For 9 crystals that contain indium, we calculated the net spin moments per atom with LDA, using CP2K, and gathered the results in the table. These calculations start from structures that had already been relaxed with another method, PBE. One property here is not a result of the calculations at all: the mean atomic mass follows from the formula alone.

```
crystal               net moment per atom (μB)  mean atomic mass (u)
CrInO3 (R3c)                             0.600                 42.96
MnIn2Co (P4/mmm)                         1.052                 85.88
AlInCu2O4 (P3m1)                         0.000                 41.61
MnIn2FeO6 (P-6m2)                        0.863                 43.64
MnAlInCo (Imma)                          0.637                 63.92
InFe2Co4Pb (R-3m)                        1.393                 83.68
InFe2Co4Si (R-3m)                        1.331                 61.29
MnIn2Ni (P4/mmm)                         0.831                 85.82
GaInCu2O5 (P6_3/mmc)                     0.000                 43.51
```

Split the table in two. The 4 crystals that contain oxygen average 0.366 μB in net spin moment per atom, the others 1.049 μB. A larger net spin moment per atom mostly comes with a higher mean atomic mass. InFe2Co4Si and MnIn2Ni go against this trend. InFe2Co4Si has the larger net spin moment per atom (1.331 μB against 0.831 μB), yet its mean atomic mass is lower, at 61.29 u against 85.82 u.